# Calculated transverse speed of sound, bulk modulus and elastic constant C44 of crystals of space group R3m that contain tellurium

In the following table I have gathered the transverse speed of sound, bulk modulus and elastic constant C44 of 16 crystals of space group R3m that contain tellurium, which were obtained from PET-OMat-S calculations carried out in UPET.

```
crystal,transverse speed of sound (km/s),bulk modulus (GPa),C44 (GPa)
NiCuTeSe,1.942,85.07,39
Mg2Zn5Te6S,1.921,40.48,15
Hg5Te2S3,1.374,40.03,12
Y2Pd2SiTe,2.289,79.36,34
Cd4Te2SeS,1.654,40.11,12
Ge4SnTe4S,1.761,29.83,23
HgZnTe2,1.575,37.06,15
Cd6HgTe7,1.488,33.94,11
MnCd4Te4Se,1.588,37.03,12
Be5Hg2TeS6,2.596,66.45,28
Zn5Te2S3,2.324,53.45,22
CdSiTeC,1.802,44.37,9
CdTe,1.542,33.09,11
Cd5Te2S3,1.694,43.73,12
InAuTeSe,1.158,37.05,7
Mg2Zn5CdTe8,1.850,39.00,14
```

At 39 GPa, the elastic constant C44 of NiCuTeSe is the highest in the table, whereas InAuTeSe has the lowest elastic constant C44, with 7 GPa. In most cases, the crystals with a higher elastic constant C44 are also the ones whose transverse speed of sound is higher, so the two properties tend to rise together. HgZnTe2 does not follow this trend, however: its elastic constant C44 is higher than that of CdSiTeC (15 GPa against 9 GPa), yet its transverse speed of sound, 1.575 km/s, is lower than the 1.802 km/s of CdSiTeC. Another case that goes against the trend involves Ge4SnTe4S and Mg2Zn5Te6S, where the elastic constant C44 of Ge4SnTe4S (23 GPa) is higher than that of Mg2Zn5Te6S (15 GPa), while the transverse speed of sound of Ge4SnTe4S, at 1.761 km/s, is lower than that of Mg2Zn5Te6S, at 1.921 km/s. If the table is split into the 7 crystals that contain cadmium and the others, the mean elastic constant C44 is 12 GPa for the first group and 22 GPa for the second.